Below are 17 crystals of three elements. Their Young's modulus and mean nearest-neighbour distance come from calculations with PET-OMat-S in UPET 0.3.1.

```
crystal	Young's modulus (GPa)	mean nearest-neighbour distance (Å)
TaNb2C3 (C2/c)	413.51	2.2338
ZrMoN2 (P-3m1)	370.82	2.2269
Zr5SiN8 (F-43m)	243.66	2.0257
AlPtMo6 (Pm-3)	232.64	2.5293
TiTa2Ru3 (P4/mmm)	196.24	2.7082
Ta8CoNi3 (P422)	192.75	2.5580
LiPdPt3 (P2_1/m)	177.85	2.7130
Pd5Pt3Si8 (Cm)	166.21	2.4419
AlNiCu2 (P4/mmm)	161.97	2.5216
ZrTi3Re8 (P3m1)	156.27	2.7089
Cr3Fe3Pb2 (P-6m2)	133.21	2.4724
Fe2Ni3Au3 (Pmmm)	120.82	2.6260
Mg3ZnSe4 (P-43m)	49.21	2.5383
Zn2HgTe3 (P3m1)	46.61	2.7081
CaMg2Al2 (Cm)	46.43	2.8433
Ga4InBi5 (R3m)	42.76	2.8148
SiSn6Pb5 (P1)	35.43	2.8430
```

CaMg2Al2 has the largest mean nearest-neighbour distance in the table, at 2.8433 Å. Zr5SiN8 has the smallest mean nearest-neighbour distance, at 2.0257 Å. Crystals with a higher Young's modulus mostly have a smaller mean nearest-neighbour distance. This is a trend, not a strict rule. TiTa2Ru3 and Cr3Fe3Pb2 go against this trend. The Young's modulus of TiTa2Ru3 is higher (196.24 GPa against 133.21 GPa). But its mean nearest-neighbour distance is larger (2.7082 Å against 2.4724 Å).